### Films with (110) faces: work function, mean nearest-neighbour distance and surface energy

This table covers 8 films with (110) faces. It gives their work function, mean nearest-neighbour distance and surface energy, calculated with PBEsol. The program was the unnamed code.

```
crystal        crystal structure   film  work function (eV)  mean nearest-neighbour distance (Å)  surface energy (J/m²)
TaNb4Mo5(110)             P4/mmm  9.0 Å               4.548                               2.7023                   2.86
NbC(110)             zinc blende  6.8 Å               3.982                               2.0219                   2.15
AlNi(110)              CsCl type  4.0 Å               4.844                               2.4493                   1.88
Li(110)                      bcc  4.9 Å               3.402                               2.8416                   0.52
Sc2PtIr(110)              P4/mmm  9.1 Å               4.035                               2.7088                   1.62
Zn2NiCu(110)                Pmmm  6.3 Å               4.863                               2.4847                   1.47
ThGe2(110)              I4_1/amd  7.1 Å               3.859                               2.7139                   1.01
NiCu(110)                 P4/mmm  8.7 Å               4.996                               2.4372                   2.31
```

There is a negative tendency. Where the mean nearest-neighbour distance is larger, the surface energy is mostly lower. Compare TaNb4Mo5(110) and NbC(110). The mean nearest-neighbour distance of TaNb4Mo5(110) is larger: 2.7023 Å against 2.0219 Å. But its surface energy is higher: 2.86 J/m² against 2.15 J/m². A close mean nearest-neighbour distance does not imply a close surface energy. For TaNb4Mo5(110) the values are 2.7023 Å and 2.86 J/m². For ThGe2(110) they are 2.7139 Å and 1.01 J/m². The mean nearest-neighbour distance is largest for Li(110), 2.8416 Å, and smallest for NbC(110), 2.0219 Å.